This table gives degree of spin polarisation near the Fermi level and maximum atomic spin moment for 15 crystals that contain lanthanum. None of these values are measured. They come from PBE calculations carried out in SIESTA. All structures used here were first relaxed with PBEsol. The mean atomic mass in the table is not a result of the calculations. It follows directly from the formula.

```
crystal,structure,degree of spin polarisation (%),mean atomic mass (u),max. spin moment of an atom (μB)
NaLaTaFeO6,F-43m,8,49.5,3.90
LaMnZn2,P4/mmm,14,81.2,3.42
LaFe2PbO6,R32,47,55.4,2.79
LaFe2SbO6,R32,58,46.8,2.77
LaMn2Ge2,I4/mmm,30,78.8,2.20
LaVO3,Imma,100,47.6,1.70
CaLaCo2O6,Fm-3m,82,39.3,1.59
La2VPtO6,P4/mmm,79,62.0,1.55
LaMnAl2,P4/mmm,23,62.0,1.48
La2TiMnO6,Fm-3m,95,47.7,1.31
La2ZrCoO6,P4/mmm,36,52.4,0.94
LaCoPtSi2,I-4m2,16,89.8,0.87
LaCoCuSi2,I-4m2,27,63.5,0.63
La2NiSiO6,P4/mmm,50,46.1,0.50
LaNi4Cu,P-6m2,34,72.9,0.17
```

The mean atomic mass and the degree of spin polarisation near the Fermi level tend to move in opposite directions here: a higher mean atomic mass usually comes with a lower degree of spin polarisation near the Fermi level. The trend does not hold for LaNi4Cu and NaLaTaFeO6. The mean atomic mass is 72.9 u for LaNi4Cu and 49.5 u for NaLaTaFeO6, while the degree of spin polarisation near the Fermi level is 34 % and 8 % respectively, so the degree of spin polarisation near the Fermi level of LaNi4Cu is higher. Compare LaFe2SbO6 and LaVO3. Their mean atomic masses are almost equal, 46.8 u and 47.6 u, while the degree of spin polarisation near the Fermi level is 58 % for LaFe2SbO6 and 100 % for LaVO3.